This entry records ionisation energy and minimum direct gap of 14 films with (110) faces. The values were calculated with PBE, using SIESTA. These calculations used structures relaxed previously with PBEsol.

| crystal | crystal structure | film | ionisation energy (eV) | minimum direct gap (eV) |
|---|---|---|---|---|
| SiCO4(110) | C222_1 | 13.3 Å | 8.50 | 2.88 |
| SiGeO4(110) | I4_1md | 6.5 Å | 8.41 | 2.87 |
| SiO2(110) | rutile | 5.9 Å | 8.13 | 4.12 |
| LuNbO4(110) | I4_1/amd | 10.1 Å | 7.23 | 3.69 |
| Na3Li3I2Cl4(110) | P2/m | 6.9 Å | 5.93 | 4.34 |
| AlGaO3(110) | C2/m | 11.6 Å | 5.81 | 1.96 |
| ZnSe2(110) | Pa-3 | 4.4 Å | 5.23 | 1.24 |
| SnSe(110) | rock salt | 4.2 Å | 4.69 | 1.45 |
| AlSb(110) | zinc blende | 19.6 Å | 4.65 | 1.27 |
| SiGe(110) | zinc blende | 15.7 Å, H-capped | 4.41 | 0.94 |
| MgO(110) | rock salt | 14.9 Å | 4.34 | 2.22 |
| GeSn(110) | zinc blende | 10.8 Å, H-capped | 4.34 | 0.64 |
| SrTe(110) | rock salt | 9.4 Å | 3.91 | 2.15 |
| YAuPb(110) | half-Heusler | 4.8 Å | 3.57 | 0.60 |

A tendency showed between ionisation energy and minimum direct gap: the two mostly rose together. The comparison of ZnSe2(110) with MgO(110) ran the other way. With 5.23 eV against 4.34 eV, ZnSe2(110) had the higher ionisation energy, yet its minimum direct gap of 1.24 eV was smaller than the 2.22 eV of MgO(110). In minimum direct gap, the table spanned 0.60 eV (YAuPb(110)) to 4.34 eV (Na3Li3I2Cl4(110)). Crystals that contain oxygen, 6 in all, averaged 2.96 eV in minimum direct gap, against 1.58 eV for the remaining ones.